Calculated values of formation energy, volume per atom and degree of spin polarisation near the Fermi level for a set of crystals of space group P4/mmm

We ran PBE calculations in the unnamed plane-wave code for 12 crystals of space group P4/mmm, and the table shows the resulting formation energy, volume per atom and degree of spin polarisation near the Fermi level.

```
crystal    formation energy (eV/atom)  volume per atom (Å³)  degree of spin polarisation (%)
Mn6AlAuC2                       -0.14                  11.6                              8.4
CsYCr2O6                        -2.07                  11.7                            100.0
La2AlFeO6                       -2.79                  11.3                             55.7
Ba2ZrMnO6                       -2.73                  13.6                            100.0
KYCr2O6                         -2.24                  11.0                            100.0
Fe5Co2Ni3                       -0.02                  11.3                             61.4
FeCoPd2                         -0.02                  13.6                             64.6
BaCaMn2O6                       -2.17                  11.4                             99.8
ZrRuPb2O6                       -1.65                  13.7                             59.7
RbYCr2O6                        -2.18                  11.3                            100.0
La2AlRuO6                       -2.60                  11.8                             35.3
Mn6GaAuC2                       -0.11                  11.9                             55.1
```

For these crystals, degree of spin polarisation near the Fermi level and formation energy vary largely independently of each other. The mean degree of spin polarisation near the Fermi level is 33.1 % for the 3 crystals that contain aluminium and 82.3 % for all the others.

With PBE, calculated volumes are usually a bit larger than measured ones, and densities a bit smaller as a result. These calculations cover properties, not whether a crystal can be made, and some of the crystals listed are purely hypothetical.